### Results of a calculation of elastic constant C33 and elastic constant C44 for crystals of three elements

In a series of tblite calculations with GFN1-xTB, the elastic constant C33 and elastic constant C44 were determined for 19 crystals of three elements, and the table summarizes the outcome.

| crystal | structure | C33 (GPa) | C44 (GPa) |
|---|---|---|---|
| Si5SnC6 | P31m | 434.56 | 94.2 |
| W2SeS3 | P3m1 | 83.99 | 14.0 |
| Cu5AuCl6 | R3 | 81.39 | 8.6 |
| Ga3InO6 | R3 | 181.01 | 9.0 |
| Al4As3P | R3m | 123.73 | 25.8 |
| Si3Ge6Sn5 | R3m | 101.72 | 18.2 |
| Si2Ge3Sn | I-4m2 | 101.56 | 36.0 |
| AlIn2P3 | P3m1 | 118.07 | 24.4 |
| NbW3S8 | P-6m2 | 85.68 | 6.5 |
| Ga3As2P | I-4m2 | 90.09 | 39.6 |
| FeB3N4 | P-6m2 | 18.66 | 0.9 |
| Si4GeSn | P3m1 | 142.97 | 27.5 |
| AlGa5As6 | P3m1 | 86.04 | 26.0 |
| B2PN | I-42d | 442.62 | 242.8 |
| Al3AsP2 | P-3m1 | 125.86 | 53.3 |
| In8AsP7 | R3 | 119.34 | 25.3 |
| Si5PbC6 | P31m | 423.26 | 93.9 |
| Si5SnN8 | I-4 | 242.39 | 87.5 |
| B4P3N | R3m | 456.06 | 132.7 |

- On the whole, the elastic constant C33 is higher where the elastic constant C44 is higher, even if not every pair of crystals follows this pattern.
- An exception to the trend appears when Ga3As2P is compared with Ga3InO6. The elastic constant C44 of Ga3As2P, 39.6 GPa, is higher than that of Ga3InO6, 9.0 GPa, and still its elastic constant C33 is lower, 90.09 GPa against 181.01 GPa.
- Of all the crystals listed, B4P3N shows the highest elastic constant C33 (456.06 GPa) and FeB3N4 the lowest (18.66 GPa).